For 8 crystals of space group R-3m I ran WC calculations in FLEUR MaX-R8.1. The table gives the resulting densities of states near the Fermi level. Structural relaxation was done separately, with PBEsol. The mean atomic mass is not computed. I derived it from the formula.

| crystal | mean atomic mass (u) | DOS within 0.2 eV of the Fermi level (states/eV per atom) |
|---|---|---|
| Li4GaIn2Sb | 56.1 | 0.31 |
| In2AsP | 83.9 | 0.53 |
| Zr2HfV2N5 | 53.3 | 0.51 |
| Cu3Pt | 96.4 | 0.34 |
| AlIn | 70.9 | 0.43 |
| Ga2AsP | 61.3 | 0.46 |
| Au6HgSn | 187.6 | 0.28 |
| Al2AsP | 40.0 | 0.31 |

The density of states near the Fermi level does not track the mean atomic mass here, as far as I can see. Along the group series Al2AsP 0.31 states/eV per atom, Ga2AsP 0.46 states/eV per atom, In2AsP 0.53 states/eV per atom, the density of states near the Fermi level grows without a break. In2AsP has the highest density of states near the Fermi level in the table, 0.53 states/eV per atom. Au6HgSn has the lowest, 0.28 states/eV per atom.